Table of crystals of space group I4mm that contain nitrogen with lattice parameter a and density

What follows is a table of 12 crystals of space group I4mm that contain nitrogen. The lattice parameter a and density in it were calculated at the PET-OMAD-S level with UPET. Only the mean atomic mass is not a result of the calculations, since it is just the formula weight divided by the number of atoms.

```
crystal     mean atomic mass (u)   a (Å)  density (g/cm³)
YScBN3                      31.1  3.4209              4.4
NaYZnN2                     41.1  3.4715              4.6
Ti2NbCN2                    38.1  3.0305              6.4
YSc2In3N6                   50.6  4.6483              6.8
Zr2VCN2                     45.6  3.1674              6.8
ZrAlMoN3                    42.7  3.0443              7.0
ZrTiMoN3                    46.2  3.0866              7.4
Nb2VCN2                     46.1  3.0604              7.6
ZrHfTiN3                    59.9  3.1334              9.1
Zr3Hf3TiN7                  68.2  3.1751             10.0
Hf2Nb2MoN5                  70.9  3.1082             10.9
Hf2NbCN2                    81.7  3.1753             11.9
```

There is no clear trend linking density and lattice parameter a among the entries here. The largest lattice parameter a in the table belongs to YSc2In3N6 (4.6483 Å). The smallest belongs to Ti2NbCN2 (3.0305 Å).